We calculated the mean nearest-neighbour distance and density of 15 crystals that contain nitrogen with PET-MAD-S 1.6 in UPET. The table gives the values. The mean atomic mass was derived from the formula of each crystal rather than calculated.

| crystal | structure | mean atomic mass (u) | mean nearest-neighbour distance (Å) | density (g/cm³) |
|---|---|---|---|---|
| BaAg4N2 | I4_1/amd | 85.3 | 2.2766 | 7.465 |
| Zr2Hf2C3N | R3m | 73.7 | 2.2985 | 9.714 |
| In5AsN4 | Imm2 | 70.5 | 2.2113 | 6.681 |
| InBSbN | Cm | 65.3 | 1.7744 | 5.467 |
| Y3InN4 | Pm-3m | 54.7 | 2.4244 | 6.374 |
| Ca3SbN | Pm-3m | 51.2 | 2.6229 | 3.739 |
| TiVMo2N4 | P-6m2 | 43.3 | 2.1217 | 7.541 |
| Ga6PN5 | P3m1 | 43.3 | 1.9746 | 5.710 |
| GaN | WC type | 41.9 | 2.1480 | 7.073 |
| TiNbCN | C2/m | 41.7 | 2.1637 | 6.582 |
| YScGa2N4 | P3m1 | 41.2 | 2.0154 | 4.960 |
| YGa2BN4 | P3m1 | 36.9 | 1.8404 | 5.243 |
| SiGeN2O | Cm | 28.9 | 1.7048 | 3.774 |
| Mg3ZnSi4N8 | P1 | 22.7 | 1.8205 | 3.575 |
| TiSi5N8 | I-4 | 21.5 | 1.7486 | 3.542 |

The mean nearest-neighbour distance ranged from 1.7048 Å for SiGeN2O to 2.6229 Å for Ca3SbN, so these two crystals had the smallest and the largest mean nearest-neighbour distance in the set. Crystals with a larger mean nearest-neighbour distance mostly had a higher mean atomic mass as well. The tendency did not hold for TiNbCN and InBSbN. Although the mean nearest-neighbour distance of TiNbCN was larger (2.1637 Å, compared with 1.7744 Å), its mean atomic mass came out lower (41.7 u, compared with 65.3 u). InBSbN and TiSi5N8 had nearly the same mean nearest-neighbour distance (1.7744 Å and 1.7486 Å) but a clearly different mean atomic mass: 65.3 u against 21.5 u.